The band gaps shown below were not measured but calculated, with PBE+D3 in PySCF, for 9 crystals of three elements. It is important to know that the atomic positions and cell shapes came from an earlier relaxation with r2SCAN. The mean atomic mass in the table is not a result of the calculations. It follows directly from the chemical formula.

\begin{tabular}{lrrr}
\hline
crystal & structure & mean atomic mass (u) & band gap (eV) \\
\hline
ZnCd3Se4 & P2\_1 & 90 & 0.72 \\
ZnCd3Se4 & Pm & 90 & 0.66 \\
ZnCd3Se4 & Pc & 90 & 0.69 \\
ZnCd3Se4 & Pmc2\_1 & 90 & 0.73 \\
Al3Sb2As & Imm2 & 67 & 1.10 \\
Al2SbP & R3m & 52 & 0.38 \\
K2SnCl6 & P4/mnc & 46 & 2.64 \\
K2SnCl6 & P2\_1/c & 46 & 2.78 \\
K2SnCl6 & Fm-3m & 46 & 2.37 \\
\hline
\end{tabular}

If we sort the table by band gap, K2SnCl6 (P2_1/c) comes out on top with 2.78 eV, and Al2SbP sits at the bottom with 0.38 eV. There is a clear inverse trend between the mean atomic mass and the band gap. On the whole, the crystals with a higher mean atomic mass show a smaller band gap. Not every pair follows the trend, however. ZnCd3Se4 (Pmc2_1) has a higher mean atomic mass than Al2SbP, with 90 u compared with 52 u, but its band gap of 0.73 eV is larger than the 0.38 eV of Al2SbP. Among the crystals listed, 3 contain potassium. Their band gap averages 2.60 eV, compared with 0.71 eV for the others.